A table of outward shift of the neighbours, maximum shift of a host atom and defect formation energy for point defects in crystals that contain silicon

This table gives calculated values of outward shift of the neighbours, maximum shift of a host atom and defect formation energy for 13 point defects in crystals that contain silicon. The calculations were done with PET-OMat-S in UPET 0.3.1.

\begin{tabular}{lrrrrr}
\hline
crystal & crystal structure & defect & mean outward shift of neighbours (Å) & max. shift of a host atom (Å) & defect formation energy (eV) \\
\hline
SiGe & P3m1 & Si-on-Ge antisite (next to 3 Ge and 1 Si), cell of 32 atoms & 0.0 & 0.05 & -0.1 \\
Si5Ge3 & C2/c & Ge-on-Si antisite (site 3 of 3), cell of 32 atoms & 0.0 & 0.05 & 0.0 \\
Pt8Si3Ge & C2/m & Ge-on-Si antisite (site 2 of 2), cell of 24 atoms & 0.1 & 0.06 & 1.0 \\
NiSi2 & fluorite & Ni-on-Si antisite, cell of 24 atoms & 0.1 & 0.12 & -0.9 \\
CaZrCo4Si4 & C2/m & Si-on-Co antisite (site 1 of 2), cell of 30 atoms & 0.1 & 0.15 & 1.3 \\
SiGe4Sn3 & P-43m & Si-on-Sn antisite, cell of 32 atoms & -0.2 & 0.19 & 0.1 \\
Ti8Si7Ge & C2/m & Ti vacancy (site 1 of 3), cell of 31 atoms & -0.1 & 0.37 & 1.6 \\
Si3Ge2 & Cm & Si vacancy (site 3 of 6), cell of 29 atoms & -0.3 & 0.43 & 3.3 \\
Si2GeC & Pmm2 & Ge vacancy (site 3 of 3), cell of 31 atoms & -0.4 & 0.45 & 1.2 \\
SiGe5 & P-3m1 & Si vacancy, cell of 35 atoms & -0.2 & 0.49 & 2.5 \\
Si2Sn & P3m1 & Sn vacancy (site 2 of 4), cell of 35 atoms & -0.7 & 0.77 & 2.3 \\
Si3Ge & P3m1 & Si vacancy (site 9 of 9), cell of 35 atoms & -0.6 & 2.17 & 2.7 \\
SiGe3Sn2 & P3m1 & Sn vacancy (site 2 of 4), cell of 35 atoms & -0.8 & 2.78 & 1.5 \\
\hline
\end{tabular}

The outward shift of the neighbours and the maximum shift of a host atom tend to move in opposite directions in this table, although not without exception. Compared with the Si-on-Ge antisite in SiGe, the Ni-on-Si antisite in NiSi2 has the larger outward shift of the neighbours (0.1 Å against 0.0 Å), yet its maximum shift of a host atom of 0.12 Å is larger than the 0.05 Å of the Si-on-Ge antisite in SiGe.

The Si-on-Co antisite in CaZrCo4Si4 and the Ge-on-Si antisite in Si5Ge3 form another exception: the Si-on-Co antisite in CaZrCo4Si4 has the larger outward shift of the neighbours (0.1 Å against 0.0 Å), yet its maximum shift of a host atom of 0.15 Å is larger than that of the Ge-on-Si antisite in Si5Ge3, which is 0.05 Å. If we pick out the 3 crystals that contain tin, their average outward shift of the neighbours is -0.6 Å. For the others, it is -0.1 Å. The defects are neutral, and their energies are for atoms exchanged with the pure elements.